Table of surface energy and work function for films with (001) faces that contain sulfur

Listed in this table are 7 films with (001) faces that contain sulfur, together with their surface energy and work function. All values were calculated with r2SCAN using the unnamed plane-wave code.

```
crystal       crystal structure    film  surface energy (J/m²)  work function (eV)
CuAsS(001)                 Pnma  10.7 Å                   1.05               4.989
RuS2(001)                  Pnnm   3.6 Å                   1.08               5.483
YbS(001)              rock salt  11.3 Å                   0.67               2.469
NiSbS(001)                P2_13  11.7 Å                   0.51               4.798
CoMo2S4(001)               C2/m  10.8 Å                   2.09               5.251
NbPS(001)                  Immm  12.0 Å                   1.32               5.288
Sn4S5(001)                 I4/m   8.3 Å                   0.26               4.684
```

The values of work function lie between 2.469 eV, found for YbS(001), and 5.483 eV, found for RuS2(001). A tendency is apparent: the surface energy is mostly higher in those crystals where the work function is larger. The tendency does not hold for RuS2(001) and CoMo2S4(001). With a work function of 5.483 eV, RuS2(001) lies above CoMo2S4(001) at 5.251 eV, yet the surface energy of RuS2(001) is lower, with 1.08 J/m² against 2.09 J/m².